### Results for point defects in crystals that contain gallium: maximum shift of a host atom, outward shift of the neighbours and maximum gap near the Fermi level

The table below lists the maximum shift of a host atom, outward shift of the neighbours and maximum gap near the Fermi level of 8 point defects in crystals that contain gallium, all calculated with r2SCAN in the unnamed plane-wave code.

| crystal | crystal structure | defect | max. shift of a host atom (Å) | mean outward shift of neighbours (Å) | max. gap near the Fermi level (eV) |
|---|---|---|---|---|---|
| Al6GaP7 | Cm | P vacancy (site 1 of 7), cell of 41 atoms | 0.39 | −0.183 | 1.415 |
| ZnGa2O4 | spinel | O vacancy, cell of 27 atoms | 0.33 | −0.098 | 1.702 |
| Ga5InN6 | P3m1 | N vacancy (site 5 of 6), cell of 47 atoms | 0.12 | −0.031 | 1.433 |
| GaP | zinc blende | P-on-Ga antisite, cell of 32 atoms | 0.06 | 0.061 | 0.740 |
| Al3GaO6 | R3 | Ga-on-Al antisite (site 2 of 3), cell of 70 atoms | 0.07 | 0.052 | 5.697 |
| GaInCdSe4 | I-4 | In-on-Cd antisite, cell of 35 atoms | 0.05 | 0.050 | 1.512 |
| AlGaO3 | R-3 | Ga vacancy, cell of 39 atoms | 0.23 | 0.138 | 4.152 |
| Ga4In2SeS5 | – | S vacancy (site 1 of 5), sheet, cell of 35 atoms | 0.38 | −0.162 | 0.970 |

There is a rough trend that the outward shift of the neighbours is smaller where the maximum shift of a host atom is larger. The Ga vacancy in AlGaO3 and the In-on-Cd antisite in GaInCdSe4 do not follow this. The maximum shift of a host atom of the Ga vacancy in AlGaO3 is larger (0.23 Å versus 0.05 Å), but its outward shift of the neighbours of 0.138 Å is larger than the 0.050 Å of the In-on-Cd antisite in GaInCdSe4. The P vacancy in Al6GaP7 comes out with the largest maximum shift of a host atom, at 0.39 Å, while the In-on-Cd antisite in GaInCdSe4 has the smallest maximum shift of a host atom, at 0.05 Å.